Below are 20 crystals that contain gallium. Their density, volume per atom and formation energy were calculated using PBE as implemented in GPAW.

```
crystal        structure  density (g/cm³)  volume per atom (Å³)  formation energy (eV/atom)
GaIn2Sb2As          Imm2            5.396                31.688                       −0.16
Ga4AgPt           P4/mmm            8.118                19.835                       −0.11
Ga2TeS            P4/mmm            5.527                22.464                       −0.04
ScGa3Ge2S8          C222            3.955                19.669                       −0.57
Ga3InAs4              Cm            5.108                25.344                       −0.30
GaIr           CsCl type           15.199                14.309                       −0.37
NaLi2Ga3Se3S3       P31m            4.171                19.215                       −0.79
Ga2Cu2Se3S            C2            5.071                21.919                       −0.51
Ga2BiSb            I-42d            6.179                31.591                       −0.09
Zr2Al3Ga3          P-4m2            5.644                17.378                       −0.45
Ga2InP3             P3m1            4.192                22.918                       −0.33
GaCd2CuS4             Cm            4.460                22.633                       −0.57
AlGaBiAs             R3m            5.548                28.481                       −0.11
AlGaB2N4            Amm2            4.256                 8.502                       −0.66
GaTlBiI           P6_3mc            6.444                39.298                       −0.06
AlGaIn2Sb2As2         Pm            5.039                29.645                       −0.19
BaSrAl4Ga4          C2/m            4.537                22.389                       −0.36
GaGeBiTe4          I-4m2            6.618                30.888                       −0.03
AlGa3Sb4            P3m1            5.008                29.974                       −0.16
Ga2CdS4              I-4            3.802                23.718                       −0.70
```

GaTlBiI has the largest volume per atom in the table (39.298 Å³), and AlGaB2N4 the smallest volume per atom (8.502 Å³). The formation energy generally follows the volume per atom: where one is larger, the other is usually higher. Not every pair fits. AlGaIn2Sb2As2 has a volume per atom of 29.645 Å³ and Ga2TeS one of 22.464 Å³, yet the formation energy of AlGaIn2Sb2As2 (−0.19 eV/atom) is lower than that of Ga2TeS (−0.04 eV/atom). A second case of this kind involves Ga2CdS4 and Ga4AgPt: with a volume per atom of 23.718 Å³ against 19.835 Å³, Ga2CdS4 has the larger volume per atom of the two, but a formation energy of −0.70 eV/atom, which is lower than the −0.11 eV/atom found for Ga4AgPt.